Calculated mean nearest-neighbour distance and density of crystals of three elements

The following table holds results for 15 crystals of three elements, namely their mean nearest-neighbour distance and density. These were computed with PBE in VASP 6.6.1. Unlike the other columns, the mean atomic mass needs no calculation, since it is fixed by the formula alone.

```
crystal   structure  mean atomic mass (u)  mean nearest-neighbour distance (Å)  density (g/cm³)
LiTi2O4      spinel                  23.8                                2.012              3.7
LiGaO2       Pna2_1                  27.2                                1.901              4.0
Sc3AlN4       P-6m2                  27.2                                2.108              3.5
Cu3PS4       Pmn2_1                  43.7                                2.174              4.1
LiTlF4         R-3m                  47.9                                2.072              6.2
TiMo3N2        Imm2                  60.6                                2.089              8.4
AlTlO2        Fd-3m                  65.8                                2.150              6.6
Ga2CdSe4     spinel                  81.1                                2.643              5.5
AuB3Sb3          Pm                  85.0                                2.004              6.3
Sn5Se3S2       R-3m                  89.5                                2.979              5.6
BaHgO2         R-3m                  92.5                                2.184              6.1
Hf2CN            Cm                  95.7                                2.275             13.1
Hf2CN         P-3m1                  95.7                                2.293             13.1
CdPt5P       P4/mmm                 159.8                                2.551             16.5
TaNbPt6      P4/mmm                 180.5                                2.818             18.8
```

The highest density in the table belongs to TaNbPt6 (18.8 g/cm³), and the lowest to Sc3AlN4 (3.5 g/cm³). The density mostly follows the mean atomic mass, so that a higher mean atomic mass tends to come with a higher density.

One exception is Sn5Se3S2 compared with TiMo3N2: its mean atomic mass is higher, 89.5 u against 60.6 u, but its density of 5.6 g/cm³ is lower than the 8.4 g/cm³ of TiMo3N2. Density depends on the mean atomic mass and the volume per atom, and for Sn5Se3S2 the second of these decides the outcome. Each atom occupies 26.6 Å³, compared with 12.0 Å³ in TiMo3N2, which makes Sn5Se3S2 the less dense crystal despite its heavier atoms. If only the 3 crystals that contain lithium are considered, the mean density is 4.6 g/cm³. The remaining crystals give a mean of 9.0 g/cm³.